A table of density of states near the Fermi level and work function for films with (010) faces

The table lists the calculated density of states near the Fermi level and work function of 9 films with (010) faces, obtained at the vdW-DF2 level with SIESTA 5.4.2. The calculations started from structures that had already been relaxed with PBEsol.

| crystal | crystal structure | film | DOS within 0.2 eV of the Fermi level (states/eV per atom) | work function (eV) |
|---|---|---|---|---|
| HfTiGe2(010) | Amm2 | 3.8 Å | 1.27 | 4.0 |
| WMo2(010) | C2/m | 8.9 Å | 0.91 | 4.4 |
| W3Mo2(010) | Fmmm | 6.7 Å | 0.89 | 4.6 |
| TiNbSi2(010) | Immm | 8.9 Å | 0.64 | 3.7 |
| TiGe2(010) | Fddd | 6.4 Å | 0.54 | 4.6 |
| CoNiSiGe(010) | Pmc2_1 | 11.7 Å | 0.36 | 4.2 |
| WMoO5(010) | Amm2 | 3.7 Å | 0.35 | 5.0 |
| NiPdSi2(010) | Pmn2_1 | 10.7 Å | 0.34 | 4.8 |
| NiSi(010) | Pmmn | 8.1 Å | 0.32 | 4.8 |

Broadly, the crystals with the higher densities of states near the Fermi level were those with the smaller work functions. A counterexample came from W3Mo2(010) and CoNiSiGe(010): with 0.89 states/eV per atom the density of states near the Fermi level of W3Mo2(010) was higher than the 0.36 states/eV per atom of CoNiSiGe(010), but its work function of 4.6 eV was larger than 4.2 eV.